### Band gap and electron affinity for a set of films that contain selenium

The table below lists the band gap and electron affinity of 7 films that contain selenium. All values were calculated with RPBE in GPAW. The crystal structures used here had been relaxed beforehand with r2SCAN.

| crystal | crystal structure | film | band gap (eV) | electron affinity (eV) |
|---|---|---|---|---|
| HfTiSe4(010) | P2_1/m | 7.7 Å | 0.828 | 5.0 |
| HfSe2(001) | P2_1/c | 13.2 Å | 1.014 | 4.2 |
| Hg2TeSe(11-20) | R3m | 9.1 Å | 0.787 | 4.2 |
| ZnHgSe2(11-20) | P3m1 | 6.2 Å | 1.602 | 4.0 |
| PbSe(110) | rock salt | 13.2 Å | 0.993 | 3.5 |
| SnPb2Se3(100) | Immm | 4.3 Å | 1.415 | 3.0 |
| Li2Se(110) | antifluorite | 8.5 Å | 3.457 | 1.5 |

Looking down the table, one sees that the electron affinity mostly runs opposite to the band gap: crystals with a larger band gap usually have a smaller electron affinity. A comparison of HfTiSe4(010) with Hg2TeSe(11-20) runs against this tendency: HfTiSe4(010) has a larger band gap (0.828 eV against 0.787 eV), and yet its electron affinity, 5.0 eV, is larger than the 4.2 eV of Hg2TeSe(11-20). Of all entries, HfTiSe4(010) shows the largest electron affinity, at 5.0 eV, while Li2Se(110) shows the smallest electron affinity, at 1.5 eV.